# Crystals that contain gallium, calculated minimum direct gaps

The minimum direct gaps given here for 8 crystals that contain gallium were calculated, with HSE06 as the method and VASP as the code. Before these calculations, the structures had been relaxed with PBEsol. The column with the mean atomic mass needs no calculation, since the formula fixes it.

| crystal | structure | minimum direct gap (eV) | mean atomic mass (u) |
|---|---|---|---|
| Al3GaO6 | R3 | 6.8 | 25 |
| Zn2Al3GaO8 | R-3m | 5.5 | 29 |
| Al5GaN6 | R3 | 5.1 | 24 |
| Al2GaInO6 | P-3m1 | 4.5 | 33 |
| AlGaCu2O4 | P2/m | 3.1 | 36 |
| VGaS4 | Cmcm | 1.4 | 41 |
| Ga4SbAs2P | I-42m | 1.4 | 73 |
| Ga2PN | Pmn2_1 | 0.3 | 46 |

In most cases, the crystal with the larger minimum direct gap has the lower mean atomic mass. Compare Al3GaO6 and Al5GaN6: Al3GaO6 has a larger minimum direct gap, 6.8 eV against 5.1 eV, and still its mean atomic mass of 25 u is higher than the 24 u of Al5GaN6. The minimum direct gap ranges from 0.3 eV for Ga2PN to 6.8 eV for Al3GaO6. If we take only the 5 crystals that contain aluminium, the mean minimum direct gap is 5.0 eV, compared with 1.0 eV for the remaining ones.